Calculated band gap on the k-point mesh and volume per atom of crystals of space group Cmcm that contain oxygen

Calculations with PBE+U in VASP give the band gap on the k-point mesh and volume per atom of the 11 crystals of space group Cmcm that contain oxygen listed in the table below. A gap below 0.1 eV counts as zero.

```
crystal     gap on the k-point mesh (eV)  volume per atom (Å³)
CoCuAsO4                             0.0                  11.5
YCo2NiO6                             0.0                  11.5
Er3Ni2O7                             0.0                  11.6
CaNdCoO4                             0.9                  12.0
KLiMnO3                              1.0                  12.4
Sr3CrIr2O9                           0.0                  12.9
RbLiMnO3                             1.0                  13.1
GdDy2NbO7                            2.6                  13.7
BaVGe2O7                             2.3                  15.1
Sr4CrCuO6                            0.6                  15.6
CsLiMnO3                             1.2                  16.8
```

As a broad tendency, the crystals with the larger band gap on the k-point mesh are also those with the larger volume per atom, but the tendency admits exceptions. The tendency does not hold for KLiMnO3 and Sr4CrCuO6. Here the crystal with the larger band gap on the k-point mesh, KLiMnO3 (1.0 eV against 0.6 eV), has the smaller volume per atom: 12.4 Å³ against 15.6 Å³. If we separate the 3 crystals that contain cobalt from the rest, the mean band gap on the k-point mesh is 0.3 eV in the first group and 1.1 eV in the second.